The mean nearest-neighbour distance and density of 10 crystals of space group Cc were calculated with PBE in GPAW 26.7.0 and are gathered in the table that follows.

| crystal | mean nearest-neighbour distance (Å) | density (g/cm³) |
|---|---|---|
| Ga2Se3 | 2.425 | 4.773 |
| BaPI | 2.888 | 4.404 |
| AlGa2As3 | 2.487 | 4.540 |
| Al2GaP3 | 2.387 | 2.847 |
| SnO2 | 1.955 | 3.622 |
| Si2CSO | 1.798 | 2.390 |
| GeCO4 | 1.520 | 3.257 |
| GeO2 | 1.775 | 3.420 |
| Li2GeSe3 | 2.422 | 3.663 |
| Li2GeSeS2 | 2.311 | 2.890 |

The highest density in the set belongs to Ga2Se3 (4.773 g/cm³), and the lowest belongs to Si2CSO (2.390 g/cm³). The density and the mean nearest-neighbour distance move largely in step, and a larger mean nearest-neighbour distance is found mostly among the crystals whose density is higher. Not every pair follows it, however. For GeO2 the density is 3.420 g/cm³ and for Al2GaP3 it is 2.847 g/cm³, so GeO2 has the higher density, but its mean nearest-neighbour distance of 1.775 Å is smaller than the 2.387 Å found for Al2GaP3. Taking only the 4 crystals that contain oxygen, the density averages 3.172 g/cm³, whereas the others average 3.853 g/cm³.